Calculated density, volume per atom and minimum direct gap for crystals that contain zinc

Calculations with PBE+D3(BJ) in GPAW 26.7.0 gave the density, volume per atom and minimum direct gap for 17 crystals that contain zinc, which are tabulated below.

```
crystal,structure,density (g/cm³),volume per atom (Å³),minimum direct gap (eV)
ZnBeSe2,P3m1,4.912,19.637,2.3
MgZn2O3,P3m1,4.682,12.004,1.3
ZnBeO2,P3m1,4.718,9.362,2.2
ZnS,zinc blende,4.172,19.393,2.2
ZnCd2I6,P-3m1,5.674,34.197,2.0
Zn2SeS,R3m,4.783,20.984,1.5
ZnCd3Te4,P-43m,5.810,32.618,0.9
ZnBeTeSe,P3m1,5.270,22.133,1.4
ZnCd2Br6,P-3m1,5.130,27.682,2.8
MgZn2Te3,P6_3mc,5.030,29.592,1.4
ZnCd3Se4,P-43m,5.555,26.847,0.7
MgZnO2,Pmma,4.475,11.289,2.4
ZnCd2SeS2,P3m1,4.975,24.104,0.7
Zn2PI,P3m1,4.756,25.194,0.8
ZnTe,wurtzite,5.729,27.970,1.4
Ca2ZnAs2,I4/mmm,3.596,27.280,0.8
Zn2CdTe3,P6_3mc,5.771,30.018,0.9
```

Among these crystals, the density was highest for ZnCd3Te4, with 5.810 g/cm³, and lowest for Ca2ZnAs2, with 3.596 g/cm³. In general, a larger volume per atom went together with a higher density, although not in every case.

The comparison of Ca2ZnAs2 with ZnBeSe2 ran counter to this: a volume per atom of 27.280 Å³ against 19.637 Å³ came with a density of 3.596 g/cm³ against 4.912 g/cm³, so the density of Ca2ZnAs2 was lower. In all comparisons, density was taken as the mean atomic mass divided by the volume per atom. Multiplying this ratio, in u per Å³, by 1.6605 gave values in g/cm³. Averaged over the 6 crystals that contain cadmium, the density was 5.486 g/cm³. The remaining crystals averaged 4.738 g/cm³.